The following table gives the Young's modulus, minimum optical phonon frequency and Debye temperature of 7 crystals of four elements, as calculated in VASP with PBEsol.

```
crystal	structure	Young's modulus (GPa)	min. optical phonon at Γ (cm⁻¹)	elastic Debye temperature (K)
ZnHg2Te2S	P3m1	43.76	18.29	164
ZnCd5Te4Se2	P3m1	41.01	19.38	173
Ga5SbAs2P2	Imm2	107.04	48.24	342
LaMg2TaO6	R-3	203.37	75.29	514
Li2ZnSnS4	I-42m	49.09	90.21	290
Zr2TiNbN4	P-6m2	389.51	116.40	687
CaGaSiH	P3m1	108.36	160.36	465
```

The Debye temperature ranges from 164 K for ZnHg2Te2S to 687 K for Zr2TiNbN4. In most cases, a higher Debye temperature goes together with a higher Young's modulus. Comparing ZnCd5Te4Se2 with ZnHg2Te2S shows an exception. The Debye temperature of ZnCd5Te4Se2 is higher (173 K against 164 K), while its Young's modulus is lower (41.01 GPa against 43.76 GPa).